The table lists 7 crystals of space group P6_3/mmc that contain iridium. For each crystal it gives the volume per atom and formation energy. All values were calculated with PBEsol in VASP 6.6.1.

| crystal | volume per atom (Å³) | formation energy (eV/atom) |
|---|---|---|
| LiTlIr2 | 16.4 | 0.312 |
| PtIr3 | 14.4 | 0.174 |
| PdIrGe | 14.3 | -0.117 |
| Mn3Ir | 11.3 | -0.209 |
| CoIrSi | 11.9 | -0.452 |
| VIr3 | 13.6 | -0.519 |
| CeIrAs | 19.7 | -0.983 |

The formation energy does not follow the volume per atom in any clear way here. Of all crystals here, LiTlIr2 has the highest formation energy. Its value is 0.312 eV/atom. The lowest formation energy is that of CeIrAs, at -0.983 eV/atom.